For 9 crystals that contain oxygen we calculated the band gaps with mBJ, using VASP. The results are collected in the table below. Structural relaxation was done separately, with PBEsol, ahead of the calculations reported here. The mean atomic mass follows from the formula, so it does not depend on the method used.

```
crystal	structure	mean atomic mass (u)	band gap (eV)
La2YAu3O6	C2/m	87.8	3.37
SrTaPbBiO6	Amm2	78.1	2.16
Zr2HfTiO8	C222	44.7	4.01
Zr2HfTiO8	Immm	44.7	3.60
HfSi2SnO8	I-4m2	40.1	4.31
NiO	R-3m	37.3	4.47
SrCdS2O8	Amm2	32.7	6.21
SiGeO4	F-43m	27.5	6.99
CaTiO3	R-3	27.2	4.68
```

In most rows, a larger band gap is paired with a lower mean atomic mass. Treat this as a tendency, not a rule. When La2YAu3O6 and SrTaPbBiO6 are compared, the tendency is reversed: La2YAu3O6 has the larger band gap, 3.37 eV against 2.16 eV, yet its mean atomic mass is higher, 87.8 u against 78.1 u.